I computed substitution energy, distance to the site's neighbours and change in volume per atom for 12 nickel-doped crystals that contain germanium with PET-OMat-S, using UPET. The results are in the table.

<table>
<tr><th>crystal</th><th>crystal structure</th><th>defect</th><th>substitution energy (eV)</th><th>mean distance to neighbours (Å)</th><th>change in volume (%)</th></tr>
<tr><td>Fe3Ge</td><td>Fm-3m</td><td>Ni-doped, cell of 32 atoms</td><td>-0.4</td><td>2.494</td><td>0.4</td></tr>
<tr><td>YCo2Ge2</td><td>I4/mmm</td><td>Ni-doped, cell of 25 atoms</td><td>-0.1</td><td>2.362</td><td>0.2</td></tr>
<tr><td>FeGe2</td><td>I4/mcm</td><td>Ni-doped, cell of 24 atoms</td><td>0.0</td><td>2.566</td><td>-0.1</td></tr>
<tr><td>WSiGe</td><td>I4mm</td><td>Ni-doped, cell of 27 atoms</td><td>1.2</td><td>2.665</td><td>-0.2</td></tr>
<tr><td>Fe2CoGe</td><td>F-43m</td><td>Ni-doped, cell of 32 atoms</td><td>0.4</td><td>2.474</td><td>-0.3</td></tr>
<tr><td>Ti10Si3Ge3</td><td>P-62m</td><td>Ni-doped, cell of 32 atoms</td><td>1.7</td><td>2.722</td><td>-0.4</td></tr>
<tr><td>Ge</td><td>P4_32_12</td><td>Ni-doped, cell of 48 atoms</td><td>1.0</td><td>2.356</td><td>-0.5</td></tr>
<tr><td>Pt2Ge</td><td>P-62m</td><td>Ni-doped, cell of 27 atoms</td><td>0.2</td><td>2.802</td><td>-1.1</td></tr>
<tr><td>CdGeP2</td><td>I-42d</td><td>Ni-doped, cell of 32 atoms</td><td>1.1</td><td>2.203</td><td>-1.3</td></tr>
<tr><td>PdIrGe</td><td>P4/nmm</td><td>Ni-doped, cell of 24 atoms</td><td>-0.6</td><td>2.698</td><td>-1.6</td></tr>
<tr><td>TiPtGe</td><td>half-Heusler</td><td>Ni-doped, cell of 24 atoms</td><td>0.7</td><td>2.500</td><td>-1.7</td></tr>
<tr><td>Ti4Si3Ge</td><td>Fmmm</td><td>Ni-doped, cell of 32 atoms</td><td>-0.5</td><td>2.704</td><td>-2.3</td></tr>
</table>

In this table the distance to the site's neighbours does not follow the substitution energy in any clear way.

All defects here are neutral. Their energies refer to exchange of atoms with the pure elements.